For 15 crystals that contain zirconium, mean nearest-neighbour distance and density were computed with PBEsol, using VASP, and are collected below. Mean atomic mass comes from the chemical formula, not from the calculations.

| crystal | mean atomic mass (u) | mean nearest-neighbour distance (Å) | density (g/cm³) |
|---|---|---|---|
| ZrHfCr2W2 (Imm2) | 123.56 | 2.706 | 12.627 |
| ZrMoN2 (P-6) | 53.80 | 2.113 | 7.831 |
| Zr4Sb4C (I4/mmm) | 95.99 | 2.636 | 5.327 |
| ZrTiGe (I4/mmm) | 70.57 | 2.620 | 6.572 |
| ZrNb2N3 (Immm) | 53.18 | 2.194 | 8.085 |
| ZrTaSi2 (Pmmn) | 82.09 | 2.619 | 8.163 |
| ZrSiGe (C2/c) | 63.98 | 2.682 | 6.279 |
| ZrPtGe (P4_2/mmc) | 119.64 | 2.686 | 10.036 |
| Zr5SnN6 (C2/m) | 54.91 | 2.292 | 7.437 |
| ZrAlWC (P-6m2) | 78.51 | 2.347 | 8.837 |
| Zr2HfTaO8 (I-42m) | 55.82 | 2.041 | 8.500 |
| ZrMnC (I-4m2) | 52.72 | 2.057 | 6.610 |
| Zr7As4O8 (P-1) | 56.12 | 2.206 | 5.695 |
| ZrPdGe2 (Pmc2_1) | 85.73 | 2.598 | 8.230 |
| BaY2Zr (P-6m2) | 101.59 | 3.328 | 5.296 |

Set side by side, mean nearest-neighbour distance and mean atomic mass mostly move in the same direction, a larger mean nearest-neighbour distance going with a higher mean atomic mass. Compared with ZrPdGe2, ZrSiGe has a larger mean nearest-neighbour distance, 2.682 Å against 2.598 Å, and nevertheless a lower mean atomic mass, 63.98 u against 85.73 u. Of all entries, BaY2Zr comes out with the largest mean nearest-neighbour distance (3.328 Å) and Zr2HfTaO8 with the smallest mean nearest-neighbour distance (2.041 Å).